**Volume per atom, minimum direct gap and density for a set of crystals that contain aluminium**

The table lists the volume per atom, minimum direct gap and density of 8 crystals that contain aluminium. All values were calculated with AM05 in SIESTA.

| crystal | structure | volume per atom (Å³) | minimum direct gap (eV) | density (g/cm³) |
|---|---|---|---|---|
| Al6Cd4SO12 | I-43m | 15.28 | 2.93 | 3.95 |
| AlInSbP | Pmm2 | 27.47 | 0.34 | 4.45 |
| AlInAs2 | R3m | 25.94 | 0.58 | 4.67 |
| AlInP2 | P-4m2 | 23.18 | 1.42 | 3.65 |
| AlGaIn4N6 | P3 | 14.06 | 0.48 | 6.30 |
| Al4GaP5 | I-4m2 | 20.64 | 1.58 | 2.67 |
| Al2Ga3Sb5 | I-4m2 | 29.32 | 0.46 | 4.94 |
| AlGa2P3 | I-4m2 | 20.63 | 1.76 | 3.48 |

At one end of the minimum direct gap column stands Al6Cd4SO12 with 2.93 eV. At the other end stands AlInSbP with 0.34 eV. The density mostly runs against the minimum direct gap. A larger minimum direct gap usually comes with a lower density.

Al6Cd4SO12 and Al4GaP5 go against this. Although Al6Cd4SO12 has the larger minimum direct gap of the two (2.93 eV and 1.58 eV), its density of 3.95 g/cm³ is higher than the 2.67 g/cm³ of Al4GaP5. Splitting the table helps here. The 4 crystals that contain indium have a mean minimum direct gap of 0.70 eV, the others one of 1.68 eV.